For 10 point defects in crystals that contain tin we collect here the defect formation energy and density of states near the Fermi level, obtained from calculations with PBEsol in VASP.

| crystal | crystal structure | defect | defect formation energy (eV) | DOS within 0.4 eV of the Fermi level (states/eV per atom) |
|---|---|---|---|---|
| Co3Sn2S2 | R-3m | Sn vacancy (8-fold site), cell of 27 atoms | 2.10 | 0.55 |
| GeSn2C | R3m | Sn-on-Ge antisite, cell of 28 atoms | 0.68 | 0.23 |
| Ni3Sn | Cu3Au type | Sn vacancy, cell of 31 atoms | 3.81 | 1.11 |
| Sn | diamond | O interstitial, cell of 33 atoms | -1.39 | 0.08 |
| SiGeSn | P3m1 | Si vacancy (next to 4 Sn), cell of 23 atoms | 1.36 | 0.21 |
| Ca3Zr3Sn2C2 | P-4m2 | Sn-on-Zr antisite (site 2 of 2), cell of 30 atoms | 1.70 | 0.44 |
| Si5Sn3 | P1 | Si-on-Sn antisite (next to 2 Si and 2 Sn), cell of 32 atoms | 0.08 | 0.15 |
| SiGe5Sn2 | R3m | Ge-on-Sn antisite (next to 4 Ge), cell of 32 atoms | -0.10 | 0.08 |
| CuAu5Sn6 | C2/m | Sn vacancy (next to 4 Au and 2 Cu), cell of 35 atoms | 1.46 | 0.39 |
| FeRu2Sn | Heusler | Ru vacancy, cell of 31 atoms | 0.48 | 0.77 |

The density of states near the Fermi level and the defect formation energy broadly go together: where the density of states near the Fermi level is higher, the defect formation energy is usually higher as well. The tendency breaks down for the Ru vacancy in FeRu2Sn and the Sn vacancy in CuAu5Sn6: the Ru vacancy in FeRu2Sn has the higher density of states near the Fermi level of the two (0.77 states/eV per atom against 0.39 states/eV per atom), yet its defect formation energy (0.48 eV) is lower than that of the Sn vacancy in CuAu5Sn6 (1.46 eV). The defect formation energy spans a range from -1.39 eV for the O interstitial in Sn to 3.81 eV for the Sn vacancy in Ni3Sn. Defect energies are for neutral defects, with atoms exchanged with the pure elements.